## Crystals of space group P4/nmm: elastic constant C13 and c-axis thermal expansion coefficient at 300 K

The table lists 10 crystals of space group P4/nmm with their elastic constant C13 and c-axis thermal expansion coefficient at 300 K. All values were calculated with PBEsol in Quantum ESPRESSO.

```
crystal  C13 (GPa)  c-axis thermal expansion coefficient at 300 K (×10⁻⁶/K)
CuW            158                                                       15
TaSiAs          96                                                        7
ZrSiO           86                                                        7
HfSiS           86                                                        9
ZrSiS           82                                                        9
TiSiSe          73                                                       16
PbClF           46                                                       25
BaClF           38                                                       14
NaZnP           25                                                       22
RbLiSe          16                                                       27
```

The c-axis thermal expansion coefficient at 300 K and the elastic constant C13 tend to move in opposite ways. A larger c-axis thermal expansion coefficient at 300 K usually comes with a lower elastic constant C13. Among the departures from this tendency is CuW. Its c-axis thermal expansion coefficient at 300 K of 15 ×10⁻⁶/K exceeds the 7 ×10⁻⁶/K of ZrSiO, whereas its elastic constant C13 (158 GPa) is higher than the 86 GPa found for ZrSiO. CuW has the highest elastic constant C13 in the table, 158 GPa. RbLiSe has the lowest, 16 GPa.